# Volume per atom, formation energy and density for a set of crystals that contain tellurium

Calculated with SevenNet-0+D3(BJ) in SevenNet, the volume per atom, formation energy and density of 13 crystals that contain tellurium are summarized in the following table. The mean atomic mass is not a calculated quantity but follows directly from the chemical formula.

| crystal | volume per atom (Å³) | mean atomic mass (u) | formation energy (eV/atom) | density (g/cm³) |
|---|---|---|---|---|
| MnBi2Te4 (R-3m) | 30.53 | 140.5 | −0.221 | 7.641 |
| GaBi5Te5Se4 (P3m1) | 30.09 | 137.9 | −0.306 | 7.611 |
| MgCdHg2Te4 (Pm) | 34.57 | 131.0 | −0.339 | 6.295 |
| ScBi2SbTe4Se2 (Pm) | 30.00 | 125.3 | −0.504 | 6.935 |
| MgHgTe2 (P3m1) | 34.09 | 120.0 | −0.448 | 5.846 |
| PrBiTe2Cl2 (P4mm) | 28.03 | 112.7 | −1.355 | 6.674 |
| ZnCd2Te3 (Imm2) | 32.35 | 112.2 | −0.371 | 5.757 |
| GaInTe2 (P-6m2) | 32.44 | 109.9 | −0.286 | 5.628 |
| In4Te2SeS (P3m1) | 31.60 | 103.2 | −0.376 | 5.423 |
| Li2GePbTe4 (I-4) | 32.76 | 100.5 | −0.425 | 5.095 |
| GaGeTe (R-3m) | 28.12 | 90.0 | −0.226 | 5.313 |
| MgZn2CdTe2Se2 (Cmm2) | 27.72 | 85.1 | −0.624 | 5.097 |
| Al4TeSeS2 (P3m1) | 23.98 | 47.3 | −0.636 | 3.277 |

At 7.641 g/cm³, the density of MnBi2Te4 is the highest in the table. That of Al4TeSeS2, 3.277 g/cm³, is the lowest. There is a clear tendency for the density to be higher in crystals whose mean atomic mass is higher. One departure from this trend involves MgCdHg2Te4 and ScBi2SbTe4Se2: although the mean atomic mass of MgCdHg2Te4 is higher (131.0 u versus 125.3 u), its density, 6.295 g/cm³, is lower than that of ScBi2SbTe4Se2, 6.935 g/cm³. MgCdHg2Te4 is less dense than ScBi2SbTe4Se2 even though its atoms are heavier on average. The reason is the volume per atom, 34.57 Å³ for MgCdHg2Te4 against 30.00 Å³ for ScBi2SbTe4Se2, which enters the density as the divisor of the mean atomic mass. Averaged over the 4 crystals that contain bismuth, the density is 7.215 g/cm³. The remaining ones average 5.303 g/cm³.